Comparing formation energy and maximum atomic spin moment across crystals of space group P3m1 that contain germanium

I calculated the formation energy and maximum atomic spin moment of 7 crystals of space group P3m1 that contain germanium with PBEsol. The program used was GPAW. The results are collected in the table. The mean atomic mass follows from the formula alone. No calculation was needed for it.

| crystal | formation energy (eV/atom) | max. spin moment of an atom (μB) | mean atomic mass (u) |
|---|---|---|---|
| MnCoRu2Ge2 | -0.2253 | 3.013 | 76.88 |
| V6Ge7Pb2C | 0.2490 | 1.839 | 77.53 |
| Fe6Si3Ge2Sn | -0.2687 | 1.145 | 56.94 |
| Co3SiGe | -0.2694 | 0.794 | 55.50 |
| Co5Pt3SiGe3 | -0.2719 | 0.649 | 93.82 |
| Co6Pt2SiGe3 | -0.2406 | 0.437 | 82.48 |
| Co3NiSiGe | -0.3433 | 0.408 | 56.03 |

When the maximum atomic spin moment is larger, the formation energy is usually higher too. Comparing Co3SiGe and Co6Pt2SiGe3 shows an exception. The maximum atomic spin moment is larger for Co3SiGe (0.794 μB) than for Co6Pt2SiGe3 (0.437 μB). The formation energy, however, is lower for Co3SiGe (-0.2694 eV/atom) than for Co6Pt2SiGe3 (-0.2406 eV/atom).